The product of resistivity and mean free path, Drude plasma energy, maximum zone-centre phonon frequency without LO shift and minimum optical phonon frequency of 12 crystals of three elements appear in the table that follows. They come from calculations with PBEsol, carried out in the unnamed plane-wave code.

<table>
<tr><th>crystal</th><th>structure</th><th>resistivity × mean free path (×10⁻¹⁶ Ω m²)</th><th>Drude plasma energy (eV)</th><th>max. phonon at Γ, no LO shift (cm⁻¹)</th><th>min. optical phonon at Γ (cm⁻¹)</th></tr>
<tr><td>Mo2BAs</td><td>P-6m2</td><td>14.5</td><td>4.151</td><td>616</td><td>204.22</td></tr>
<tr><td>TaMo2N3</td><td>P-62m</td><td>8.2</td><td>5.481</td><td>603</td><td>158.57</td></tr>
<tr><td>ZrWSi2</td><td>P-6m2</td><td>10.5</td><td>4.713</td><td>458</td><td>149.17</td></tr>
<tr><td>AlRu2Mo</td><td>Heusler</td><td>10.6</td><td>3.780</td><td>318</td><td>149.12</td></tr>
<tr><td>V3MoSi2</td><td>Fmm2</td><td>10.0</td><td>3.612</td><td>515</td><td>139.63</td></tr>
<tr><td>TiAl2Ir</td><td>I-4m2</td><td>13.2</td><td>4.312</td><td>374</td><td>135.54</td></tr>
<tr><td>Ti3SiN2</td><td>Amm2</td><td>14.6</td><td>2.972</td><td>688</td><td>122.06</td></tr>
<tr><td>TiCoIr2</td><td>P4mm</td><td>9.6</td><td>4.168</td><td>277</td><td>112.50</td></tr>
<tr><td>Y3GaO</td><td>Pm-3m</td><td>15.3</td><td>4.060</td><td>448</td><td>106.86</td></tr>
<tr><td>Al2CuAu</td><td>P3m1</td><td>10.6</td><td>6.811</td><td>340</td><td>72.72</td></tr>
<tr><td>La2CuAg</td><td>P4/mmm</td><td>12.1</td><td>4.615</td><td>118</td><td>68.32</td></tr>
<tr><td>GaAlSb2</td><td>C222</td><td>10.6</td><td>7.625</td><td>257</td><td>17.86</td></tr>
</table>

Of all the crystals listed, Mo2BAs has the highest minimum optical phonon frequency (204.22 cm⁻¹) and GaAlSb2 the lowest (17.86 cm⁻¹). As a general tendency, where the minimum optical phonon frequency is higher, the maximum zone-centre phonon frequency without LO shift is higher too.

This does not hold for every pair. Although the minimum optical phonon frequency of ZrWSi2 (149.17 cm⁻¹) is higher than that of Ti3SiN2 (122.06 cm⁻¹), the maximum zone-centre phonon frequency without LO shift of ZrWSi2 is lower: 458 cm⁻¹ against 688 cm⁻¹. A further case runs against the trend. For AlRu2Mo the minimum optical phonon frequency is 149.12 cm⁻¹ and for Y3GaO it is 106.86 cm⁻¹, so AlRu2Mo has the higher minimum optical phonon frequency. Even so, the maximum zone-centre phonon frequency without LO shift of AlRu2Mo, 318 cm⁻¹, is lower than the 448 cm⁻¹ of Y3GaO. The 4 crystals that contain molybdenum have a mean minimum optical phonon frequency of 162.88 cm⁻¹, while the others average 98.13 cm⁻¹.